**Density of states near the Fermi level and mean nearest-neighbour distance of films that contain silicon**

The table lists the density of states near the Fermi level and mean nearest-neighbour distance of 11 films that contain silicon, calculated with r2SCAN in VASP.

```
crystal          crystal structure    film  DOS within 0.2 eV of the Fermi level (states/eV per atom)  mean nearest-neighbour distance (Å)
Ti2Ni2SiGe(010)             P2_1/m   3.7 Å                                                      0.751                                2.349
Hf2SiC(100)                   Imm2   9.3 Å                                                      0.676                                2.185
TiNbSi3Ge(100)                  C2   8.4 Å                                                      0.483                                2.543
HfTiSi3Ge(100)                  C2   8.6 Å                                                      0.443                                2.524
HfSi(100)                     Pnma  13.7 Å                                                      0.437                                2.553
Sc2AlSi2(100)               P4/mbm  16.4 Å                                                      0.430                                2.550
WSiC2(11-20)                   R3m   4.6 Å                                                      0.429                                1.866
Mo2Si3Ge(010)                 Amm2   9.1 Å                                                      0.398                                2.544
CoNiSiGe(010)               Pmc2_1  17.5 Å                                                      0.322                                2.271
NiSi(010)                     Pmmn  16.4 Å                                                      0.288                                2.313
PdPtSi(010)                   Amm2  14.9 Å                                                      0.248                                2.406
```

The density of states near the Fermi level does not follow the mean nearest-neighbour distance in any clear way here. The 3 crystals that contain titanium have a mean density of states near the Fermi level of 0.559 states/eV per atom. The others average 0.404 states/eV per atom. The density of states near the Fermi level ranges from 0.248 states/eV per atom for PdPtSi(010) to 0.751 states/eV per atom for Ti2Ni2SiGe(010).